The following table holds the c-axis Drude plasma energy and volume per atom of 8 crystals of space group I4_1md. The values come from calculations in VASP 6.6.1 with PBEsol.

\begin{tabular}{lrr}
\hline
crystal & c-axis Drude plasma energy (eV) & volume per atom (Å³) \\
\hline
ZrMoC & 2.18 & 14.444 \\
WMoC & 4.59 & 12.155 \\
TiMoC & 2.41 & 12.629 \\
VMoN & 3.70 & 10.962 \\
TiSiN & 3.27 & 11.040 \\
TiMoN & 2.36 & 11.795 \\
TiMoSi & 2.23 & 15.803 \\
TiWN & 3.12 & 11.747 \\
\hline
\end{tabular}

Ordering the crystals by c-axis Drude plasma energy shows that the volume per atom is generally smaller where the c-axis Drude plasma energy is higher. Compared with TiSiN, WMoC has a higher c-axis Drude plasma energy (4.59 eV against 3.27 eV) but a volume per atom that is larger (12.155 Å³ against 11.040 Å³). This pair runs against the tendency. In the table, the volume per atom of TiMoSi (15.803 Å³) is the largest, and that of VMoN (10.962 Å³) the smallest. The 4 crystals that contain nitrogen have a mean volume per atom of 11.386 Å³, the others a mean of 13.758 Å³.